Here are calculated values for 8 point defects in crystals that contain oxygen, covering maximum atomic spin moment and maximum gap near the Fermi level, obtained with LDA using SIESTA. The geometries used here come from an earlier relaxation with r2SCAN.

| crystal | crystal structure | defect | max. spin moment of an atom (μB) | max. gap near the Fermi level (eV) |
|---|---|---|---|---|
| Li2SiO3 | Cmc2_1 | Li-on-Si antisite, cell of 36 atoms | 1.1 | 4.448 |
| TaInO4 | P2/c | Ir-doped, cell of 24 atoms | 1.0 | 1.516 |
| MgScGaO4 | R3m | Sc vacancy, cell of 27 atoms | 0.6 | 2.679 |
| Y2Si2O7 | C2/m | 25% Ga | 0.4 | 4.476 |
| Na2WO4 | spinel | Ta-doped, cell of 28 atoms | 0.2 | 4.712 |
| Mg3ZnGe2O8 | R-3m | In-doped, cell of 28 atoms | 0.2 | 2.094 |
| SrSiO3 | C2/c | In-doped, cell of 30 atoms | 0.2 | 3.676 |
| NaLiTa2O6 | R3 | Na vacancy, cell of 39 atoms | 0.1 | 4.346 |

- Of all the entries, Ta-doped Na2WO4 shows the largest maximum gap near the Fermi level (4.712 eV) and Ir-doped TaInO4 the smallest (1.516 eV).
- Comparing the maximum atomic spin moment with the maximum gap near the Fermi level row by row, no consistent pattern shows up.
- Splitting the table, the 3 crystals that contain silicon come to a mean maximum gap near the Fermi level of 4.200 eV, and the others to 3.069 eV.